Using CP2K 2026.2 with PBEsol, band gaps were computed for 14 crystals that contain strontium, and these values make up the table below. All geometries come from an earlier relaxation with r2SCAN. Only the mean atomic mass was obtained without calculation, simply from the formula.

```
crystal,structure,band gap (eV),mean atomic mass (u)
SrHfSb2S2,P4mm,0.00,96
Sr2Ni2S5O,Amm2,0.00,47
SrRuO3,Imma,0.00,47
SrRuO3,cubic perovskite,0.00,47
SrLi4CS,P-6m2,0.22,23
SrTi2PbO6,Fm-3m,1.79,49
BaSrZrTiO6,P4mm,1.87,46
Na2SrSnS4,I-42m,2.30,48
Na2SrSiS4,I-4,2.34,36
Sr2TiSnO6,I4/m,3.04,44
BaSr2Hf4PbO12,P4/mmm,3.60,71
SrHfO3,P4/mbm,3.64,63
BaSrZrGeO6,F-43m,4.03,48
Sr3Nb2O8,R-3m,4.11,44
```

Plotted against each other, band gap and mean atomic mass would show no clear trend in this table. The 3 crystals that contain barium have a mean band gap of 3.17 eV. The others average 1.59 eV.

Measured band gaps are usually larger than those calculated with PBEsol.